Below, the table shows the mean nearest-neighbour distance, density and maximum zone-centre phonon frequency without LO shift of 19 crystals of space group Cmmm, as we calculate them with SevenNet-l3i5 in SevenNet.

```
crystal     mean nearest-neighbour distance (Å)  density (g/cm³)  max. phonon at Γ, no LO shift (cm⁻¹)
LiAlO2                                    1.826            2.539                                 722.6
VGeO4                                     1.910            5.165                                 736.7
Ta2CuO6                                   1.966            8.199                                 850.0
MgCdF4                                    2.063            4.313                                 472.2
MgHgF4                                    2.076            5.821                                 467.1
HfSnO4                                    2.094            7.864                                 737.6
BaSr2Ru3O9                                2.156            6.513                                 564.3
Al4TeSeO4                                 2.161            4.817                                 671.2
Hf2Ti2CN                                  2.163            9.185                                 522.7
TaInS2O2                                  2.174            6.338                                 654.9
Ga4TeSeO4                                 2.226            6.750                                 538.9
MgHg3O4                                   2.233           10.257                                 400.3
Ba3HfSn2O9                                2.262            7.304                                 723.8
VCrS4                                     2.295            3.770                                 435.6
In4TeSeO4                                 2.411            7.266                                 526.8
MgZnCl4                                   2.453            2.874                                 314.6
VW                                        2.649           13.102                                 237.3
WMo                                       2.747           14.443                                 216.6
Ge4TeSe3                                  2.850            5.683                                 169.6
```

As a rule, the table shows a lower maximum zone-centre phonon frequency without LO shift for crystals whose mean nearest-neighbour distance is larger. Ba3HfSn2O9 does not follow this trend. Its mean nearest-neighbour distance is larger than that of MgCdF4 (2.262 Å against 2.063 Å), but its maximum zone-centre phonon frequency without LO shift is higher (723.8 cm⁻¹ against 472.2 cm⁻¹). Likewise, TaInS2O2 does not follow the tendency when we compare it with MgHgF4. Its mean nearest-neighbour distance is larger, 2.174 Å against 2.076 Å, but its maximum zone-centre phonon frequency without LO shift is higher, 654.9 cm⁻¹ against 467.1 cm⁻¹. The maximum zone-centre phonon frequency without LO shift declines steadily through the series Al4TeSeO4 671.2 cm⁻¹, Ga4TeSeO4 538.9 cm⁻¹, In4TeSeO4 526.8 cm⁻¹, in which one element moves down its group. With a mean nearest-neighbour distance of 2.262 Å for Ba3HfSn2O9 and 2.295 Å for VCrS4, the two crystals are almost equal in this respect, yet the maximum zone-centre phonon frequency without LO shift is 723.8 cm⁻¹ for Ba3HfSn2O9 and 435.6 cm⁻¹ for VCrS4.